### A table of density, minimum direct gap, formation energy and volume per atom for crystals of space group P6_3mc

Using PBE+D3(BJ) as implemented in CP2K, we computed the density, minimum direct gap, formation energy and volume per atom of 10 crystals of space group P6_3mc, and the table shows them side by side.

| crystal | density (g/cm³) | minimum direct gap (eV) | formation energy (eV/atom) | volume per atom (Å³) |
|---|---|---|---|---|
| AlGa2Sb3 | 5.0 | 0.197 | −0.1028 | 29.230 |
| GaInSe2 | 5.2 | 0.367 | −0.5082 | 27.197 |
| ZnHgS2 | 6.0 | 0.386 | −0.5312 | 22.653 |
| AlGa2As3 | 4.7 | 0.661 | −0.3403 | 23.018 |
| BiTeCl | 6.4 | 1.100 | −0.6358 | 32.381 |
| MgZn2O3 | 4.6 | 1.324 | −1.8335 | 12.166 |
| GaS | 3.9 | 1.569 | −0.7651 | 21.514 |
| AlGa2P3 | 3.5 | 1.629 | −0.4995 | 20.340 |
| ZnS | 4.1 | 2.110 | −0.9113 | 19.560 |
| AlGa2N3 | 5.1 | 2.417 | −0.9014 | 11.246 |

Crystals with a larger volume per atom tend to have a smaller minimum direct gap. The rule does not hold for every pair. BiTeCl has a larger volume per atom than GaInSe2 (32.381 Å³ against 27.197 Å³), yet a larger minimum direct gap (1.100 eV against 0.367 eV). Of all the crystals listed, BiTeCl has the largest volume per atom (32.381 Å³) and AlGa2N3 the smallest volume per atom (11.246 Å³).